The following table gives the minimum direct gap, formation energy and mean nearest-neighbour distance of 17 crystals of space group P-3m1. The values are results of PBE+D3(BJ) calculations carried out in Quantum ESPRESSO. Mean atomic masses were obtained from the formulae rather than computed.

```
crystal   minimum direct gap (eV)  formation energy (eV/atom)  mean nearest-neighbour distance (Å)  mean atomic mass (u)
CdI2                        2.304                     -0.8644                               2.9981                 122.1
ZnCd2I6                     1.946                     -0.8222                               2.9503                 116.8
La2SeS2                     1.938                     -1.6767                               2.7445                  84.2
ZnCd2Br6                    2.780                     -1.0440                               2.7437                  85.5
Sn2Se3S                     0.854                     -0.3986                               2.6885                  84.4
Mg3As2                      1.072                     -0.6197                               2.6482                  44.6
ZnCd2Cl6                    3.599                     -1.1783                               2.5977                  55.9
Ca2NCl                      2.272                     -1.6897                               2.5503                  32.4
Ga2TeSe                     0.388                     -0.4035                               2.5115                  86.5
Ca2HN                       1.816                     -0.8430                               2.4396                  23.8
La2O3                       3.992                     -3.4897                               2.4323                  65.2
Ga2SeS                      1.189                     -0.6342                               2.4084                  62.6
Al2SeS                      2.373                     -0.7803                               2.3825                  41.2
In2Cd2O5                    0.604                     -1.2841                               2.2420                  59.4
GeO2                        3.179                     -1.5537                               1.9346                  34.9
MgB2Cl8                     3.496                     -1.1102                               1.9090                  30.0
MgB2H8                      4.734                     -0.1178                               1.2738                   4.9
```

The mean nearest-neighbour distance and the mean atomic mass broadly go together: crystals whose mean nearest-neighbour distance is larger mostly have a higher mean atomic mass. The tendency fails for Ca2NCl relative to In2Cd2O5: the mean nearest-neighbour distance is larger for Ca2NCl (2.5503 Å, as against 2.2420 Å), whereas the mean atomic mass is lower (32.4 u, as against 59.4 u). The mean nearest-neighbour distance hardly separates Ca2NCl (2.5503 Å) from Ga2TeSe (2.5115 Å), yet the mean atomic mass does, at 32.4 u and 86.5 u. The largest mean nearest-neighbour distance belongs to CdI2 (2.9981 Å) and the smallest to MgB2H8 (1.2738 Å). Each step down the group gives a higher value of mean nearest-neighbour distance: ZnCd2Cl6 2.5977 Å, ZnCd2Br6 2.7437 Å, ZnCd2I6 2.9503 Å.